The table lists the band gap and mean nearest-neighbour distance of 15 crystals that contain lithium. All values were calculated with PBEsol in VASP 6.6.1.

| crystal | structure | band gap (eV) | mean nearest-neighbour distance (Å) |
|---|---|---|---|
| LiSnSb | Cmc2_1 | 0.000 | 2.95 |
| LiBi6Se8 | R-3 | 0.000 | 2.84 |
| CaLiGaAs2 | P3m1 | 0.000 | 2.56 |
| LiGaCuAu | F-43m | 0.000 | 2.62 |
| Li4AlAgSn2 | C2/m | 0.000 | 2.75 |
| Li2CoNiO4 | C2/m | 0.000 | 1.94 |
| Li4La4Si5Ge | Cm | 0.000 | 2.69 |
| LiBiSe2 | R3m | 1.075 | 2.60 |
| Li2AgAuO2 | Fmmm | 1.362 | 1.99 |
| Li3AgF4 | Im-3m | 1.746 | 2.37 |
| RbLiTa2O6 | Pmm2 | 2.095 | 2.03 |
| LiInS2 | Pna2_1 | 2.240 | 2.43 |
| LiTaO3 | Pnma | 2.570 | 1.93 |
| Li6AsClO5 | F-43m | 3.790 | 1.93 |
| Li2Si2O5 | Ccc2 | 5.181 | 1.69 |

The mean nearest-neighbour distance ranges from 1.69 Å for Li2Si2O5 to 2.95 Å for LiSnSb. As a rule, the band gap is smaller where the mean nearest-neighbour distance is larger. The rule is not strict. Compare LiBiSe2 and Li2CoNiO4. The mean nearest-neighbour distance of LiBiSe2 is larger: 2.60 Å against 1.94 Å. But its band gap is larger: 1.075 eV against 0.000 eV. Same mean nearest-neighbour distance, nearly: 1.94 Å for Li2CoNiO4, 1.93 Å for Li6AsClO5. The band gap, however, is 0.000 eV and 3.790 eV.